## Crystals that contain selenium: minimum optical phonon frequency and elastic constant C44

For 13 crystals that contain selenium we calculated the minimum optical phonon frequency and elastic constant C44 with rVV10 in the unnamed plane-wave code. The values are set out in the following table.

```
crystal      structure  min. optical phonon at Γ (cm⁻¹)  C44 (GPa)
Zr2Te3Se          P3m1                               10          5
TaWSe4           P-3m1                               12         10
Bi5SbTe7Se2       P3m1                               15         25
W2Te3Se           P3m1                               21         16
Mo2Te3Se          P3m1                               23         15
GeSnSeS3          P3m1                               28         10
ZrTiSe2S2         P3m1                               28         11
As2Te2Se          R-3m                               38         20
Hf3Te5Se            R3                               53         13
Al2TeSe            R3m                               56          9
HfTi2Se6         P-31m                               64         12
Mo3Te5Se            R3                               92         12
Ti2Se2C         I4/mmm                              129         14
```

At the top of the range for minimum optical phonon frequency is Ti2Se2C, with 129 cm⁻¹. At the bottom is Zr2Te3Se, with 10 cm⁻¹. For this set of crystals, knowing the elastic constant C44 gives little guide to the minimum optical phonon frequency. The 3 crystals that contain titanium have a mean minimum optical phonon frequency of 74 cm⁻¹, against 35 cm⁻¹ for the remainder.